This table gives calculated values of the maximum zone-centre phonon frequencies without LO shift for 13 crystals of three elements. The calculations used PET-OMAD-S as implemented in UPET. The column for mean atomic mass is derived from the formula rather than from the calculations.

```
crystal            max. phonon at Γ, no LO shift (cm⁻¹)  mean atomic mass (u)
Sn3SeS2 (P-3m1)                                   209.5                 83.20
BaBC7 (Amm2)                                     1417.5                 25.80
TaZnSb2 (R3m)                                     207.5                122.46
CsInS2 (I-42d)                                    340.1                 77.96
TaNbN2 (P3m1)                                     622.6                 75.47
Al2CdTe4 (I-4)                                    332.1                 96.68
ZrNi2Si2 (I4/mmm)                                 492.0                 52.96
ZrHfC2 (R-3m)                                     674.2                 73.43
MgGeBi2 (I-42d)                                   224.8                128.72
Ta3Nb3Ge2 (R32)                                   245.4                120.85
Sc3AlO (Pm-3m)                                    529.8                 35.57
LaNbO4 (C2/c)                                     760.0                 49.30
GeSn2C3 (C2/m)                                   1321.9                 57.68
```

On the whole, the crystals whose mean atomic mass is higher are those whose maximum zone-centre phonon frequency without LO shift is lower. GeSn2C3 and Sc3AlO go against this tendency. The mean atomic mass of GeSn2C3 is higher (57.68 u against 35.57 u), while its maximum zone-centre phonon frequency without LO shift is higher: 1321.9 cm⁻¹ against 529.8 cm⁻¹. Among these crystals, the maximum zone-centre phonon frequency without LO shift is highest for BaBC7 and lowest for TaZnSb2, at 1417.5 cm⁻¹ and 207.5 cm⁻¹ respectively. The 3 crystals that contain carbon have a mean maximum zone-centre phonon frequency without LO shift of 1137.9 cm⁻¹, compared with 396.4 cm⁻¹ for the others.